# Notes on crystals of space group R-3m: birefringence, minimum direct gap and volume per atom

The table lists 11 crystals of space group R-3m with their birefringence, minimum direct gap and volume per atom. All values were calculated with PBEsol in VASP 6.6.1.

| crystal | birefringence, extraordinary less ordinary index | minimum direct gap (eV) | volume per atom (Å³) |
|---|---|---|---|
| Ba3Ta2O8 | 0.035 | 4.6 | 17.325 |
| Rb2MgC2O6 | -0.170 | 4.2 | 13.032 |
| Na5BrCl4 | -0.004 | 4.1 | 22.663 |
| RbScO2 | -0.139 | 3.6 | 14.431 |
| Cs2HF | 0.000 | 3.4 | 28.293 |
| CsNaI2O8 | -0.024 | 2.3 | 18.368 |
| NaYbTe2 | -0.463 | 2.3 | 29.843 |
| RbNaI2O8 | -0.054 | 2.2 | 17.481 |
| KNaI2O8 | -0.066 | 2.2 | 17.029 |
| BaSrTe2 | 0.007 | 2.0 | 38.940 |
| YAgS2 | -0.184 | 2.0 | 20.318 |

Among these crystals, the birefringence of Ba3Ta2O8 is highest, namely 0.035. That of NaYbTe2 is lowest, namely -0.463. In this table, the volume per atom and the birefringence show no clear relation.